Density of states near the Fermi level, density and formation energy across crystals that contain carbon

For 12 crystals that contain carbon we now have density of states near the Fermi level, density and formation energy, calculated at the PBE level in SIESTA 5.4.2. They are all in the table.

<table>
<tr><th>crystal</th><th>DOS within 0.2 eV of the Fermi level (states/eV per atom)</th><th>density (g/cm³)</th><th>formation energy (eV/atom)</th></tr>
<tr><td>HfTaC2 (P4/mmm)</td><td>0.3</td><td>13.46</td><td>-0.8645</td></tr>
<tr><td>Ta3Al2C5 (C2/m)</td><td>0.2</td><td>10.17</td><td>-0.3038</td></tr>
<tr><td>YPdC2 (Amm2)</td><td>0.3</td><td>6.58</td><td>-0.2299</td></tr>
<tr><td>Ti4Ge3C (Pm)</td><td>0.6</td><td>5.07</td><td>-0.2263</td></tr>
<tr><td>V4C (Pm-3m)</td><td>1.3</td><td>5.71</td><td>-0.1449</td></tr>
<tr><td>TiMoC (I-4m2)</td><td>0.6</td><td>6.61</td><td>-0.4485</td></tr>
<tr><td>TaNb3C4 (Cmmm)</td><td>0.3</td><td>9.33</td><td>-0.6590</td></tr>
<tr><td>Ti2MoCN2 (Imm2)</td><td>0.4</td><td>6.41</td><td>-1.2045</td></tr>
<tr><td>TiTaSiC (R3m)</td><td>0.6</td><td>8.14</td><td>-0.6128</td></tr>
<tr><td>ZrTaCN (R3m)</td><td>0.3</td><td>10.50</td><td>-1.2597</td></tr>
<tr><td>Nb2Si2Ge3C (Amm2)</td><td>0.7</td><td>5.08</td><td>0.4859</td></tr>
<tr><td>Ta3VC4 (Cmmm)</td><td>0.4</td><td>12.38</td><td>-0.6259</td></tr>
</table>

The density runs from 5.07 g/cm³ for Ti4Ge3C up to 13.46 g/cm³ for HfTaC2. On the whole, crystals with a higher density have a lower formation energy, though not every pair follows this. Ta3Al2C5 and Ti2MoCN2 don't fit this. The density of Ta3Al2C5 is higher (10.17 g/cm³ vs. 6.41 g/cm³), but its formation energy of -0.3038 eV/atom is higher than the -1.2045 eV/atom of Ti2MoCN2. A close match in density doesn't mean a close formation energy. Compare Ti4Ge3C (5.07 g/cm³, -0.2263 eV/atom) with Nb2Si2Ge3C (5.08 g/cm³, 0.4859 eV/atom). On average, the density is 10.66 g/cm³ for the 6 crystals that contain tantalum and 5.91 g/cm³ for the others.